Calculated density of states near the Fermi level and mean nearest-neighbour distance of crystals of three elements

6 crystals of three elements listed. Their density of states near the Fermi level and mean nearest-neighbour distance were calculated with HSE03+SOC, run in the unnamed plane-wave code. Mean atomic mass here is a formula value, not an output of the runs.

```
crystal                    DOS within 0.2 eV of the Fermi level (states/eV per atom)  mean atomic mass (u)  mean nearest-neighbour distance (Å)
BeCu3Te4 (P-43m)                                                                0.44                  88.8                               2.4584
BaTaO3 (cubic perovskite)                                                       0.20                  73.3                               2.2102
BaNbO3 (cubic perovskite)                                                       0.21                  55.6                               2.2098
BaScO3 (cubic perovskite)                                                       0.84                  46.1                               2.2598
BeCu3S4 (P-43m)                                                                 0.39                  41.0                               2.1408
BeCu3O4 (P-43m)                                                                 0.42                  33.0                               1.7449
```

Sorting by mean atomic mass roughly sorts by mean nearest-neighbour distance too. A higher mean atomic mass mostly goes with a larger mean nearest-neighbour distance. Compare BaTaO3 and BaScO3. BaTaO3 has the higher mean atomic mass, 73.3 u against 46.1 u. But its mean nearest-neighbour distance is smaller, 2.2102 Å against 2.2598 Å.